Table of outward shift of the neighbours and defect formation energy for point defects in crystals that contain selenium

This section reports the outward shift of the neighbours and defect formation energy of 7 point defects in crystals that contain selenium. The values were calculated with the unnamed plane-wave code, using PBEsol.

```
crystal,crystal structure,defect,mean outward shift of neighbours (Å),defect formation energy (eV)
Lu4Se3S,Pm-3m,"Lu vacancy (next to 6 Se), cell of 31 atoms",-0.08,-0.246
CdSn3Se4,R-3m,"Se-on-Sn antisite (site 2 of 2), cell of 32 atoms",-0.02,1.723
Cr3Se4,P-1,"Se vacancy (4-fold site), cell of 27 atoms",0.02,1.809
Pb2TeSe,C2/m,"Se vacancy (site 2 of 2), cell of 35 atoms",0.02,2.302
SnPb4TeSe4,Cm,"Pb-on-Se antisite (site 2 of 4), cell of 30 atoms",0.06,2.723
MgZnSe2,Cm,"Se vacancy (next to 4 Zn), +0.8% biaxial strain in the (10-10) plane, cell of 31 atoms",-0.06,3.548
ZnBeTeSe,Pmm2,"Be-on-Te antisite, cell of 32 atoms",-0.25,4.066
```

The smallest outward shift of the neighbours was calculated for the Be-on-Te antisite in ZnBeTeSe, -0.25 Å, whereas the Pb-on-Se antisite in SnPb4TeSe4 reaches the largest outward shift of the neighbours in the set, 0.06 Å. The defect formation energies and outward shifts of the neighbours in the table show no consistent connection.